## Calculated band gaps for crystals that contain germanium

Calculations with G0W0@PBE in VASP 6.6.1 were carried out for 11 crystals that contain germanium, and the resulting band gaps are tabulated below. Relaxation of the crystal structures had been carried out with PBE in advance. Mean atomic masses are taken from the chemical formula and are not results of the calculations.

```
crystal	mean atomic mass (u)	band gap (eV)
KNaGeF6 (F-43m)	27.63	10.36
SiGeN2O (Cc)	28.95	5.75
TiGeO4 (P-4m2)	30.75	3.27
MgZnGe2O6 (R3)	33.09	4.67
Zr2GeO6 (C2)	39.01	6.46
Sr2TiGeO6 (Fm-3m)	39.17	4.41
Si5Ge3 (Cmm2)	44.79	0.81
SiGe (P2_1/m)	50.36	0.94
Si5GeSn2 (Pm)	56.31	0.76
GeSnSe4 (I-4)	84.54	2.33
GeSnSe2 (Cm)	87.32	0.24
```

Crystals with a higher mean atomic mass tend to have a smaller band gap. This does not hold for Zr2GeO6 and TiGeO4. The mean atomic mass of Zr2GeO6 is higher, 39.01 u against 30.75 u, while its band gap is larger, 6.46 eV against 3.27 eV.

GeSnSe4 is also an exception. Although a higher mean atomic mass is recorded for GeSnSe4 than for Si5Ge3 (84.54 u vs. 44.79 u), a larger band gap is obtained for it (2.33 eV vs. 0.81 eV). A mean band gap of 1.11 eV is found for the 3 crystals that contain tin, compared with 4.58 eV for the rest. The band gap ranges from 0.24 eV for GeSnSe2 to 10.36 eV for KNaGeF6.